## Crystals of space group P4/mmm and their calculated density of states near the Fermi level and maximum atomic spin moment

Calculated density of states near the Fermi level and maximum atomic spin moment for 17 crystals of space group P4/mmm are given in the table. The calculations used revTPSS as implemented in VASP. The crystal structures had been relaxed with PBEsol before these calculations.

```
crystal	DOS within 0.2 eV of the Fermi level (states/eV per atom)	max. spin moment of an atom (μB)
AlNi6Pt	1.3	0.4
AlNi6Au	1.0	0.4
AlNi6Pd	1.2	0.5
VPb2BiO6	0.1	0.9
BaHfFe2O6	0.5	1.1
CdCoO3	0.5	1.7
AlCoNi6	1.0	1.8
SrFeCO2	0.3	2.2
Fe2NiPd	0.6	2.8
FeCo2Pd	0.8	2.8
FePt	0.6	2.9
Mn5Co4Ni	0.7	3.2
MnNi6Pt	1.3	3.3
FePdPt2	0.9	3.3
Mn5Co4Pt	0.7	3.3
Ba2TaFeO6	0.2	3.6
MnFePt6	0.8	3.9
```

For the 4 crystals that contain aluminium, the maximum atomic spin moment averages 0.8 μB. The remaining crystals average 2.7 μB. The density of states near the Fermi level and the maximum atomic spin moment vary largely independently of each other in these data.

These results say nothing about whether all the crystals can be made, and a number of them are purely hypothetical.